# Density, bulk modulus, shear modulus and minimum optical phonon frequency for a set of crystals of space group Pmm2 that contain tin

Below are calculated density, bulk modulus, shear modulus and minimum optical phonon frequency for 9 crystals of space group Pmm2 that contain tin. The calculations used PET-OMAD-S and ran in UPET 0.3.1.

| crystal | density (g/cm³) | bulk modulus (GPa) | shear modulus (GPa) | min. optical phonon at Γ (cm⁻¹) |
|---|---|---|---|---|
| GeSn2Pb5 | 7.54 | 33.89 | 11 | 14.28 |
| Ag2AuSn | 11.75 | 96.25 | 9 | 35.23 |
| Si2Ge3Sn3 | 5.00 | 55.81 | 27 | 39.39 |
| Si3SnPbC3 | 6.19 | 122.07 | 78 | 74.95 |
| Zn3Ag3Sn2 | 8.63 | 73.94 | 13 | 22.45 |
| GaCu6Sn | 9.16 | 123.68 | 46 | 89.97 |
| Cu6SiSn | 8.64 | 130.02 | 46 | 74.46 |
| Cu3Ag3Sn2 | 9.71 | 101.87 | 35 | 52.82 |
| Ag5PdSn2 | 10.43 | 105.78 | 33 | 56.95 |

GaCu6Sn has the highest minimum optical phonon frequency in the table, at 89.97 cm⁻¹. GeSn2Pb5 has the lowest, at 14.28 cm⁻¹. In most cases, the crystal with the higher shear modulus also has the higher minimum optical phonon frequency. The tendency does not hold for GeSn2Pb5 and Ag2AuSn. With 11 GPa against 9 GPa, GeSn2Pb5 has the higher shear modulus, but with 14.28 cm⁻¹ against 35.23 cm⁻¹, its minimum optical phonon frequency is lower. The 3 crystals that contain copper have a mean minimum optical phonon frequency of 72.42 cm⁻¹. The others average 40.54 cm⁻¹.